**Table of volume per atom, density, minimum optical phonon frequency and maximum zone-centre phonon frequency without LO shift for crystals that contain titanium**

For 6 crystals that contain titanium, the table gives the volume per atom, density, minimum optical phonon frequency and maximum zone-centre phonon frequency without LO shift as calculated with r2SCAN+rVV10 using VASP 6.6.1.

```
crystal                    volume per atom (Å³)  density (g/cm³)  min. optical phonon at Γ (cm⁻¹)  max. phonon at Γ, no LO shift (cm⁻¹)
SrTiO3 (cubic perovskite)                11.900             5.12                             86.5                                553.57
HfTiS4 (P2/m)                            20.754             4.73                             68.3                                351.98
TiSnS4 (P-3m1)                           21.242             3.84                             30.2                                379.57
TiMoTe4 (P-6m2)                          26.827             6.75                             22.4                                295.65
TiSnPb2O6 (P4/mmm)                       12.709             8.85                           -139.1                                764.93
Ba2TiPbO6 (P4/mmm)                       14.094             7.37                           -307.6                                725.14
```

The largest volume per atom is found for TiMoTe4 and the smallest for SrTiO3, with 26.827 Å³ and 11.900 Å³. Crystals with a higher maximum zone-centre phonon frequency without LO shift tend to have a smaller volume per atom, though not in every case. Compared with HfTiS4, TiSnS4 has the higher maximum zone-centre phonon frequency without LO shift (379.57 cm⁻¹ against 351.98 cm⁻¹) and still the larger volume per atom (21.242 Å³ against 20.754 Å³). For the 3 crystals that contain oxygen, the mean volume per atom comes to 12.901 Å³. For the others it comes to 22.941 Å³. Negative entries in the phonon table stand for imaginary frequencies. An imaginary frequency indicates that the structure, as given, is not stable.